**Calculated band gap and maximum zone-centre phonon frequency without LO shift of crystals that contain sodium**

In this table you will find 10 crystals that contain sodium. I computed their band gap and maximum zone-centre phonon frequency without LO shift with PBEsol, running VASP.

```
crystal             band gap (eV)  max. phonon at Γ, no LO shift (cm⁻¹)
KNaHgTe2 (P-4m2)            0.000                                158.19
Na2SnPb (P6_3/mmc)          0.000                                173.74
Na2ZnGe (F-43m)             0.000                                214.40
NaGaSe2 (I-42d)             1.737                                253.65
NaScTe2 (I4/mcm)            0.665                                258.71
NaMgAs (P4/nmm)             1.008                                310.19
Na2InAgF6 (Fm-3m)           0.805                                514.17
NaH (rock salt)             3.604                                527.46
NaAgO2 (C2/m)               0.660                                578.55
NaTa2AgO6 (R3)              1.903                                924.76
```

As a rough rule, the higher the maximum zone-centre phonon frequency without LO shift, the larger the band gap, with some exceptions. Compare NaAgO2 and NaGaSe2. The maximum zone-centre phonon frequency without LO shift is 578.55 cm⁻¹ for NaAgO2 and 253.65 cm⁻¹ for NaGaSe2, the band gap 0.660 eV and 1.737 eV. Here the crystal with the higher maximum zone-centre phonon frequency without LO shift has the smaller band gap, contrary to the trend.